**Minimum optical phonon frequency, density and minimum direct gap of crystals of space group R-3m**

The minimum optical phonon frequency, density and minimum direct gap given here for 10 crystals of space group R-3m were obtained by calculation, using r2SCAN as implemented in VASP 6.6.1.

| crystal | min. optical phonon at Γ (cm⁻¹) | density (g/cm³) | minimum direct gap (eV) |
|---|---|---|---|
| TlBiS2 | 39 | 7.26 | 0.727 |
| TlBiTe2 | 42 | 7.78 | 0.657 |
| CsLaSe2 | 53 | 4.89 | 2.833 |
| InAgO2 | 82 | 7.14 | 1.488 |
| MgHgS2 | 82 | 4.98 | 2.329 |
| Mg2NCl | 93 | 2.93 | 3.137 |
| KYO2 | 109 | 4.14 | 4.795 |
| KN3 | 125 | 1.66 | 4.978 |
| CaZrN2 | 133 | 4.96 | 1.477 |
| B | 487 | 2.48 | 2.032 |

In most cases, a crystal whose minimum direct gap is larger has a density that is lower, although there are exceptions. Not every pair follows the trend. CsLaSe2, whose minimum direct gap is larger than that of B (2.833 eV versus 2.032 eV), has a density of 4.89 g/cm³, which is higher than the 2.48 g/cm³ found for B. Averaged over the 3 crystals that contain nitrogen, the density is 3.18 g/cm³. For the remaining crystals the mean is 5.52 g/cm³.